### Calculated minimum direct gap, mean nearest-neighbour distance and effective electron mass for sheets that contain hafnium

We calculated the minimum direct gap, mean nearest-neighbour distance and effective electron mass for 14 sheets that contain hafnium, using r2SCAN+D3(BJ) in VASP 6.6.1, and collected the results in the table that follows.

```
crystal               form  minimum direct gap (eV)  mean nearest-neighbour distance (Å)  electron mass (mₑ)
HfSe2             4 layers                      1.8                               2.6631               0.384
Hf2Sn2Se5S3   single layer                      1.6                               2.6062               0.645
Hf2Se3S           3 layers                      1.0                               2.5982               0.389
ZrHf3Se3S5        2 layers                      1.1                               2.5692               0.395
HfSn2SeS5     single layer                      1.6                               2.5633               0.585
Hf3SeS5           3 layers                      1.9                               2.5476               0.455
Zr2HfSnS8     single layer                      1.6                               2.5420               0.393
ZrHfSn2S8         2 layers                      1.8                               2.5386               0.686
HfS2              4 layers                      2.3                               2.5351               0.471
Hf2SnS6           2 layers                      1.9                               2.5207               0.460
Hf2TiS6       single layer                      0.9                               2.4762               0.562
ZrHfTiS6      single layer                      1.4                               2.4695               0.579
HfPt2S6           2 layers                      1.6                               2.4153               0.976
ZrHf2TiBr4N4  single layer                      1.8                               2.2694               0.376
```

Of all the crystals here, the mean nearest-neighbour distance is largest for HfSe2 (2.6631 Å) and smallest for ZrHf2TiBr4N4 (2.2694 Å). As far as this table goes, the effective electron mass and the mean nearest-neighbour distance have no clear connection.